Let me start with what is in the table: 10 point defects in crystals that contain magnesium and their change in volume per atom and distance to the site's neighbours, each value from a MACE 0.3.16 calculation with MACE-MPA-0.

| crystal | crystal structure | defect | change in volume (%) | mean distance to neighbours (Å) |
|---|---|---|---|---|
| K2MgH4 | I4/mmm | 2.78% O, +3.6% biaxial strain in the (001) plane | -0.087 | 1.9473 |
| MgZnSn4O10 | Amm2 | 5% N | 0.234 | 2.1172 |
| MgSbF5 | P2_1/c | Fe-doped, cell of 28 atoms | 1.526 | 2.1237 |
| Mg2CdO3 | P-3m1 | N-doped, cell of 24 atoms | 0.127 | 2.2357 |
| Mg2Zn3CdS6 | P3m1 | 16.7% P | 0.625 | 2.3988 |
| MgGeP2 | I-42d | Ag-doped, cell of 40 atoms | -0.262 | 2.5115 |
| MgTe | wurtzite | S-doped, cell of 36 atoms | -1.966 | 2.5356 |
| MgPb2SeS2 | Immm | Al-doped, cell of 30 atoms | -0.554 | 2.5837 |
| MgCu4Sn | F-43m | Ga-doped, cell of 24 atoms | -0.094 | 2.9746 |
| Mg | hcp | 4.17% Si | -1.867 | 3.1107 |

On the whole, distance to the site's neighbours and change in volume per atom pull in opposite directions, in the sense that crystals whose distance to the site's neighbours is larger mostly have a smaller change in volume per atom. Take Mg2Zn3CdS6 with 16.7% P and K2MgH4 with 2.78% O, though. The distance to the site's neighbours of Mg2Zn3CdS6 with 16.7% P is larger, 2.3988 Å to 1.9473 Å, but its change in volume per atom, at 0.625 %, is larger than the -0.087 % of K2MgH4 with 2.78% O. Similar distance to the site's neighbours doesn't mean similar change in volume per atom, as Ag-doped MgGeP2 (2.5115 Å) and S-doped MgTe (2.5356 Å) show with a change in volume per atom of -0.262 % and -1.966 % respectively.